Each of the 7 crystals of space group I-42m that contain tellurium in the table was calculated with r2SCAN using GPAW 26.7.0, and the columns give their Poisson's ratio, lattice parameter a and transverse speed of sound.

| crystal | Poisson's ratio | a (Å) | transverse speed of sound (km/s) |
|---|---|---|---|
| NbCu3Te4 | 0.395 | 6.01 | 1.459 |
| Mg2AlCuTe4 | 0.323 | 6.23 | 2.025 |
| AlCd2CuTe4 | 0.322 | 6.26 | 1.860 |
| AlCd2AuTe4 | 0.340 | 6.39 | 1.662 |
| AlCd2AgTe4 | 0.340 | 6.46 | 1.692 |
| LiAlCd2Te4 | 0.318 | 6.48 | 1.719 |
| NaAlCd2Te4 | 0.356 | 6.76 | 1.522 |

The largest lattice parameter a in the table belongs to NaAlCd2Te4 (6.76 Å), the smallest to NbCu3Te4 (6.01 Å). If the crystals are sorted by lattice parameter a, their Poisson's ratio shows no clear pattern.